We calculate band gap, lattice parameter a and density for 6 crystals with the half-Heusler structure that contain antimony with MS2, running GPAW, and list the results below.

| crystal | band gap (eV) | a (Å) | density (g/cm³) |
|---|---|---|---|
| TaFeSb | 0.89 | 5.88 | 11.712 |
| VFeSb | 0.80 | 5.73 | 8.056 |
| NbFeSb | 0.73 | 5.89 | 8.790 |
| YNiSb | 0.34 | 6.28 | 7.219 |
| ScNiSb | 0.26 | 6.04 | 6.783 |
| LuNiSb | 0.25 | 6.16 | 10.095 |

Among these crystals, YNiSb shows the largest lattice parameter a (6.28 Å), while VFeSb shows the smallest (5.73 Å). The table shows the lattice parameter a mostly running against the band gap: larger band gap, smaller lattice parameter a. TaFeSb and VFeSb do not fit the tendency. With the larger band gap (0.89 eV against 0.80 eV), TaFeSb still has the larger lattice parameter a (5.88 Å against 5.73 Å). Among these crystals, 3 contain nickel. Their lattice parameter a averages 6.16 Å, while the rest average 5.83 Å.